**Formation energy and shear modulus across a set of crystals of space group P-3m1 that contain ruthenium**

In SevenNet 0.13.0, with SevenNet-0, the formation energy and shear modulus were calculated for 9 crystals of space group P-3m1 that contain ruthenium, and the table reports the results.

```
crystal      formation energy (eV/atom)  shear modulus (GPa)
Ba3RuSn2O9                        -2.05                69.71
Ba3Ru2SnO9                        -1.89                61.38
Ti4Ru2CN                          -0.93                61.32
Al6Co2NiRu3                       -0.69                52.32
Co2NiRu3                           0.17                40.03
NiRu2                              0.13                35.27
IrRu6                              0.02                27.95
Ni3RuSi2                          -0.51                24.69
Ni2RuSi6                          -0.40                12.26
```

The highest shear modulus in the table belongs to Ba3RuSn2O9 (69.71 GPa), the lowest to Ni2RuSi6 (12.26 GPa). Taken over the whole table, a lower shear modulus is mostly found together with a higher formation energy. Compare Co2NiRu3 and Ni3RuSi2. Although the formation energy of Co2NiRu3 is higher (0.17 eV/atom against -0.51 eV/atom), its shear modulus (40.03 GPa) is higher than the 24.69 GPa of Ni3RuSi2. The 5 crystals that contain nickel have a mean shear modulus of 32.91 GPa, the others one of 55.09 GPa.